Comparison of mean nearest-neighbour distance and surface energy across films that contain germanium

The values of mean nearest-neighbour distance and surface energy shown here for 13 films that contain germanium come from MACE-MPA-0 calculations carried out in MACE 0.3.16.

| crystal | crystal structure | film | mean nearest-neighbour distance (Å) | surface energy (J/m²) |
|---|---|---|---|---|
| ThRu2Ge2(100) | I4/mmm | 8.5 Å | 2.572 | 1.581 |
| Co2SiGe(100) | P2_1 | 13.6 Å | 2.334 | 1.423 |
| LaPt2SiGe(100) | P4/nmm | 8.7 Å | 2.595 | 1.042 |
| SiGeO4(001) | P2_1 | 21.4 Å | 1.659 | 1.392 |
| Si2GeN4(010) | P2_1/m | 6.0 Å | 1.692 | 2.201 |
| CoPtGe2(100) | Pmn2_1 | 7.2 Å | 2.377 | 1.391 |
| GeO2(101) | P4_12_12 | 4.1 Å | 1.787 | 0.340 |
| FeGe(10-10) | P6/mmm | 9.9 Å | 2.446 | 1.599 |
| NiGe(100) | Pnma | 8.1 Å | 2.385 | 1.572 |
| CoGe(110) | CsCl type | 8.2 Å | 2.434 | 0.545 |
| TiGeO4(010) | Cmmm | 13.0 Å | 1.877 | 0.707 |
| Ta2NbGe6(001) | C222 | 13.6 Å | 2.685 | 1.453 |
| CoIrSiGe(100) | P2_1 | 9.4 Å | 2.408 | 1.252 |

In this set, SiGeO4(001) has the smallest mean nearest-neighbour distance, at 1.659 Å, and Ta2NbGe6(001) the largest mean nearest-neighbour distance, at 2.685 Å. Set against each other, the mean nearest-neighbour distance and the surface energy of these crystals show no clear connection. The mean nearest-neighbour distance of SiGeO4(001) and of Si2GeN4(010) is nearly identical, at 1.659 Å and 1.692 Å, yet the surface energy is 1.392 J/m² for SiGeO4(001) and 2.201 J/m² for Si2GeN4(010).